Density of states near the Fermi level and basal-plane Drude plasma energy for a set of crystals of space group P6/mmm

I ran PBEsol calculations in VASP for 16 crystals of space group P6/mmm. The table gives the resulting density of states near the Fermi level and basal-plane Drude plasma energy for each of them.

| crystal | DOS within 0.2 eV of the Fermi level (states/eV per atom) | basal-plane Drude plasma energy (eV) |
|---|---|---|
| SrGa2Ag3 | 0.49 | 4.5 |
| LaCu2 | 0.61 | 5.7 |
| HfBe5 | 0.23 | 3.7 |
| CrAl2 | 0.72 | 3.9 |
| LiHg2 | 0.30 | 6.7 |
| NaHg2 | 0.32 | 5.9 |
| LaIr3B2 | 0.39 | 3.5 |
| NaCu2 | 0.28 | 7.1 |
| ScP2 | 0.48 | 8.5 |
| LuB2 | 0.29 | 6.0 |
| ScBe5 | 0.26 | 5.0 |
| Cu2Mo | 0.86 | 4.5 |
| Li2Pd | 0.24 | 4.5 |
| In2Ni3Sb | 0.67 | 4.3 |
| ZrBe5 | 0.25 | 3.4 |
| YC2 | 0.41 | 8.1 |

Of all entries, Cu2Mo has the highest density of states near the Fermi level, at 0.86 states/eV per atom, and HfBe5 the lowest, at 0.23 states/eV per atom. Among these crystals, knowing the basal-plane Drude plasma energy tells me little about the density of states near the Fermi level. A mean density of states near the Fermi level of 0.25 states/eV per atom holds for the 3 crystals that contain beryllium, and one of 0.47 states/eV per atom for all others.